**Computed formation energies of crystals of space group P-3m1**

For 11 crystals of space group P-3m1, I calculated the formation energies with PBE in VASP 6.6.1, and the results are in the table below. Only the mean atomic mass is not a result of the calculations, since it follows from the formula. Whether all of these crystals can be made is not something these calculations tell us. Some are known only on paper.

```
crystal      formation energy (eV/atom)  mean atomic mass (u)
Hg3TeSe2                         −0.029                   148
AlGa2N3                          −0.384                    35
Zn2Cd4Se3S3                      −0.441                    76
Al3CuPt                          −0.616                    68
SrCd2As2                         −0.630                    92
EuZn2As2                         −0.683                    87
Lu3C2I                           −0.700                   113
KAuBr2                           −0.783                    99
Ca3Co2Pt2P4                      −0.932                    68
AlAu2PbO4                        −1.057                    87
Ba3Hf2SnO9                       −3.020                    69
```

As far as this table goes, knowing the formation energy tells you little about the mean atomic mass.